## Crystals that contain oxygen: calculated bulk modulus and formation energy

This table gives the bulk modulus and formation energy of 14 crystals that contain oxygen, as obtained from MACE-MPA-0+D3(BJ) calculations carried out in MACE. No calculation is needed for the mean atomic mass, which follows from the formula.

```json
[
  {"crystal": "TiSi2SnO8", "structure": "C2", "bulk modulus (GPa)": 19.4, "mean atomic mass (u)": 29, "formation energy (eV/atom)": -2.62},
  {"crystal": "Na2GaH4ClO4", "structure": "P4/nmm", "bulk modulus (GPa)": 29.6, "mean atomic mass (u)": 18, "formation energy (eV/atom)": -1.65},
  {"crystal": "AsP2H5O10", "structure": "P-1", "bulk modulus (GPa)": 36.5, "mean atomic mass (u)": 17, "formation energy (eV/atom)": -1.69},
  {"crystal": "SiGe2PbN4O2", "structure": "P1", "bulk modulus (GPa)": 62.9, "mean atomic mass (u)": 47, "formation energy (eV/atom)": -0.66},
  {"crystal": "Mg3CdO4", "structure": "P-43m", "bulk modulus (GPa)": 106.8, "mean atomic mass (u)": 31, "formation energy (eV/atom)": -2.38},
  {"crystal": "La5YO9", "structure": "P3m1", "bulk modulus (GPa)": 115.8, "mean atomic mass (u)": 62, "formation energy (eV/atom)": -3.68},
  {"crystal": "Sc2GaInO6", "structure": "Cm", "bulk modulus (GPa)": 121.5, "mean atomic mass (u)": 37, "formation energy (eV/atom)": -2.78},
  {"crystal": "Li4Ta3NbO12", "structure": "R3", "bulk modulus (GPa)": 124.5, "mean atomic mass (u)": 43, "formation energy (eV/atom)": -2.87},
  {"crystal": "CdGe2SnO7", "structure": "C2", "bulk modulus (GPa)": 124.9, "mean atomic mass (u)": 44, "formation energy (eV/atom)": -1.78},
  {"crystal": "ScTaN2O", "structure": "Cmmm", "bulk modulus (GPa)": 137.5, "mean atomic mass (u)": 54, "formation energy (eV/atom)": -1.98},
  {"crystal": "La2ZnO4", "structure": "I4/mmm", "bulk modulus (GPa)": 145.1, "mean atomic mass (u)": 58, "formation energy (eV/atom)": -2.99},
  {"crystal": "SrCaSn2O6", "structure": "Fm-3m", "bulk modulus (GPa)": 153.1, "mean atomic mass (u)": 46, "formation energy (eV/atom)": -2.41},
  {"crystal": "ScTa2InO8", "structure": "P2", "bulk modulus (GPa)": 170.9, "mean atomic mass (u)": 54, "formation energy (eV/atom)": -2.98},
  {"crystal": "Ce3SnO8", "structure": "C2/m", "bulk modulus (GPa)": 186.0, "mean atomic mass (u)": 56, "formation energy (eV/atom)": -3.15}
]
```

In most cases, a higher mean atomic mass goes together with a higher bulk modulus. The trend does not hold for La5YO9 and SrCaSn2O6. Although La5YO9 has the higher mean atomic mass of the two (62 u against 46 u), its bulk modulus is lower than that of SrCaSn2O6 (115.8 GPa against 153.1 GPa). Here, too, the tendency does not hold for SiGe2PbN4O2 compared with Sc2GaInO6. With 47 u, SiGe2PbN4O2 has the higher mean atomic mass of the two (against 37 u for Sc2GaInO6), but its bulk modulus, 62.9 GPa, is lower than that of Sc2GaInO6, 121.5 GPa.